# Maximum shift of a host atom and outward shift of the neighbours across a set of silicon vacancies

Here we look at 10 silicon vacancies. For each one, the maximum shift of a host atom and outward shift of the neighbours were computed with PBEsol, using GPAW, and the results are collected in the table.

```
crystal    crystal structure                                                                                          defect  max. shift of a host atom (Å)  mean outward shift of neighbours (Å)
Si3Ge7                   R3m                                                      Si vacancy (site 3 of 3), cell of 39 atoms                            1.7                                 -0.51
SiGe                    C2/m                           Si vacancy, −1% biaxial strain in the (11-20) plane, cell of 35 atoms                            0.9                                 -0.43
Si15Ge                  P3m1                                                    Si vacancy (site 13 of 15), cell of 47 atoms                            0.6                                 -0.35
Si5Ge                   C2/m                                                      Si vacancy (site 3 of 3), cell of 35 atoms                            0.4                                 -0.25
Si5Ge3                  Amm2                                                      Si vacancy (site 2 of 4), cell of 31 atoms                            0.4                                 -0.34
SiGe7                  P-43m                                                                    Si vacancy, cell of 31 atoms                            0.4                                 -0.41
Si3Ge5                  Pmm2  Si vacancy (next to 3 Ge and 1 Si), +0.75% biaxial strain in the (100) plane, cell of 31 atoms                            0.3                                 -0.22
Si                   diamond                                                                    Si vacancy, cell of 31 atoms                            0.2                                 -0.17
W3MoSi7Ge               Pmm2                                                      Si vacancy (site 4 of 5), cell of 23 atoms                            0.1                                 -0.03
VNiSi           half-Heusler                                                                    Si vacancy, cell of 23 atoms                            0.1                                  0.05
```

Scanning the outward shift of the neighbours column, you will find the largest value for the Si vacancy in VNiSi, at 0.05 Å, and the smallest for the Si vacancy in Si3Ge7, at -0.51 Å. A crystal with a larger outward shift of the neighbours will, more often than not, have a smaller maximum shift of a host atom. The Si vacancy in Si15Ge and the Si vacancy in SiGe7 run against this tendency. The Si vacancy in Si15Ge has the larger outward shift of the neighbours of the two (-0.35 Å and -0.41 Å), while its maximum shift of a host atom is larger (0.6 Å and 0.4 Å).